Films with (0001) faces: mean nearest-neighbour distance and surface energy

This table gathers 16 films with (0001) faces and gives the mean nearest-neighbour distance and surface energy of each, as PET-MAD-S 1.6 predicts them in UPET 0.3.1.

```
crystal,crystal structure,film,mean nearest-neighbour distance (Å),surface energy (J/m²)
Te(0001),P3_221,9.9 Å,2.783,0.43
TaGe2(0001),P6_222,4.5 Å,2.641,1.63
Na3P(0001),P6_3/mmc,4.4 Å,2.901,0.37
NbSi2(0001),P6_222,4.4 Å,2.507,2.24
Ru(0001),hcp,12.7 Å,2.598,2.74
ThCd3(0001),P6_3/mmc,9.8 Å,3.066,1.06
Mg2PtSn(0001),P6_3/mmc,16.9 Å,2.721,1.08
Al2Cu(0001),CdI2 type,18.7 Å,2.576,1.03
GaP(0001),R-3m,12.7 Å,2.335,1.55
Mg(0001),hcp,5.2 Å,3.188,0.64
SiO2(0001),P3_221,5.5 Å,1.567,2.55
Au(0001),P6_3/mmc,11.9 Å,2.917,0.78
Li(0001),hcp,12.7 Å,3.044,0.51
WSi2(0001),P6_222,8.8 Å,2.520,1.86
Al(0001),hcp,7.0 Å,2.816,0.89
Co3Si(0001),P6_3/mmc,7.8 Å,2.383,2.42
```

Where the surface energy is higher, the mean nearest-neighbour distance tends to be smaller. With a surface energy of 2.74 J/m², Ru(0001) outranks GaP(0001) at 1.55 J/m². Its mean nearest-neighbour distance, however, comes out larger: 2.598 Å for Ru(0001) against 2.335 Å for GaP(0001).

Compare ThCd3(0001) with Te(0001) and the rule fails again. The surface energy is higher for ThCd3(0001), 1.06 J/m² rather than 0.43 J/m². The mean nearest-neighbour distance, however, is larger for ThCd3(0001): 3.066 Å, where Te(0001) has 2.783 Å. No crystal here has a surface energy above that of Ru(0001), 2.74 J/m², and none falls below that of Na3P(0001), 0.37 J/m². The 4 crystals that contain silicon have a mean surface energy of 2.27 J/m², while the others average 1.06 J/m².